The table lists the product of resistivity and mean free path, electron–phonon coupling constant, Drude plasma energy and elastic constant C13 of 7 crystals of four elements, calculated with PBEsol in the unnamed code. Calculations of this kind do not show whether all of these crystals can be made, and some exist only on paper.

| crystal | structure | resistivity × mean free path (×10⁻¹⁶ Ω m²) | electron–phonon coupling λ | Drude plasma energy (eV) | C13 (GPa) |
|---|---|---|---|---|---|
| TaWMoN3 | R3 | 7.26 | 1.0 | 6.3 | 237.2 |
| ZrHfTiN3 | I4mm | 7.98 | 0.8 | 7.0 | 114.7 |
| SrCuPdGe2 | I-4m2 | 11.88 | 0.7 | 5.5 | 66.5 |
| AlWMoC | P3m1 | 11.24 | 0.6 | 4.2 | 138.3 |
| Hf2TaC2N | P-3m1 | 11.63 | 0.5 | 5.9 | 176.1 |
| HfTi2C2N | I4mm | 12.41 | 0.5 | 5.0 | 114.6 |
| ZrTaV2Ge2 | P4mm | 16.05 | 0.3 | 3.6 | 106.2 |

The elastic constant C13 and the product of resistivity and mean free path tend to move in opposite directions across the table. The tendency does not hold for Hf2TaC2N and ZrHfTiN3: the elastic constant C13 of Hf2TaC2N is higher (176.1 GPa against 114.7 GPa), but its product of resistivity and mean free path, 11.63 ×10⁻¹⁶ Ω m², is larger than that of ZrHfTiN3, 7.98 ×10⁻¹⁶ Ω m². For the 3 crystals that contain tantalum, the elastic constant C13 averages 173.2 GPa. The remaining crystals average 108.5 GPa. Of the crystals listed, TaWMoN3 has the highest elastic constant C13, at 237.2 GPa, and SrCuPdGe2 the lowest elastic constant C13, at 66.5 GPa. Although the elastic constant C13 of ZrHfTiN3 (114.7 GPa) is close to that of HfTi2C2N (114.6 GPa), their product of resistivity and mean free path differs clearly: 7.98 ×10⁻¹⁶ Ω m² against 12.41 ×10⁻¹⁶ Ω m².